## Results for crystals that contain gadolinium: volume per atom and net spin moment per atom outside the frozen 4f shells

This table collects calculated volume per atom and net spin moment per atom outside the frozen 4f shells for 9 crystals that contain gadolinium. The calculations used PBE+U and were carried out in VASP 6.6.1. Mean atomic masses are taken from the chemical formulas, not from the calculations.

| crystal | mean atomic mass (u) | volume per atom (Å³) | net moment per atom, without frozen 4f (μB) |
|---|---|---|---|
| CaNdGd2Si8 (P-4m2) | 60.3 | 20.29 | 0.0 |
| NdGd2Ga10Rh (Pmmm) | 89.9 | 20.26 | 0.0 |
| Sm2Gd3Si10 (P6/mmm) | 70.2 | 19.79 | 0.5 |
| GdTmFe8B2 (P6/mmm) | 66.2 | 12.98 | 0.7 |
| PrGd2Ta2C6 (I4/mmm) | 80.9 | 16.04 | 1.3 |
| NdGd2AlO6 (Cmc2_1) | 58.2 | 14.29 | 1.4 |
| Gd4Tb5Mg5Au4 (P4/mmm) | 129.6 | 26.63 | 1.7 |
| GdDyBe2 (Pbcm) | 84.4 | 19.35 | 1.9 |
| GdDyPt (Pnma) | 171.6 | 25.73 | 2.5 |

There is a positive tendency: where the mean atomic mass is higher, the volume per atom is usually larger. One exception is PrGd2Ta2C6 compared with CaNdGd2Si8. Its mean atomic mass of 80.9 u exceeds the 60.3 u of CaNdGd2Si8, while its volume per atom of 16.04 Å³ is smaller than the 20.29 Å³ of CaNdGd2Si8. Gd4Tb5Mg5Au4 shows the largest volume per atom in the table (26.63 Å³). The smallest volume per atom belongs to GdTmFe8B2 (12.98 Å³).